I calculated the surface energy, work function and mean nearest-neighbour distance of 9 films that contain strontium with PBEsol, running Quantum ESPRESSO 7.5, and set out the values in the table below.

| crystal | crystal structure | film | surface energy (J/m²) | work function (eV) | mean nearest-neighbour distance (Å) |
|---|---|---|---|---|---|
| SrB6(311) | Pm-3m | 6.3 Å | 2.581 | 3.756 | 1.8295 |
| SrHfB2C2(11-20) | P-3m1 | 7.4 Å | 1.370 | 2.623 | 1.9631 |
| SrRuO3(100) | Pnma | 8.2 Å | 1.257 | 4.521 | 2.0274 |
| Sr2CuO4(001) | I4/mmm | 6.1 Å | 0.581 | 3.807 | 2.0990 |
| SrFePdGe2(100) | I-4m2 | 8.5 Å | 1.229 | 3.901 | 2.5416 |
| Sr2AlPd2(100) | Fdd2 | 10.2 Å | 0.963 | 2.976 | 2.7138 |
| Ba2SrSi6(11-20) | P-3m1 | 6.0 Å | 0.700 | 3.473 | 2.7159 |
| Ba2Sr2P2O(100) | I4/mmm | 7.2 Å | 0.865 | 2.684 | 2.7647 |
| SrLa(11-20) | WC type | 11.6 Å | 0.599 | 2.594 | 3.5166 |

Of the crystals in the table, SrLa(11-20) has the largest mean nearest-neighbour distance, 3.5166 Å, and SrB6(311) the smallest, 1.8295 Å. On the whole, crystals with a larger mean nearest-neighbour distance have a lower surface energy, although there are exceptions. A counterexample: Ba2Sr2P2O(100) (mean nearest-neighbour distance 2.7647 Å, surface energy 0.865 J/m²) and Sr2CuO4(001) (mean nearest-neighbour distance 2.0990 Å, surface energy 0.581 J/m²). The mean nearest-neighbour distance of Ba2Sr2P2O(100) is larger, yet its surface energy is higher.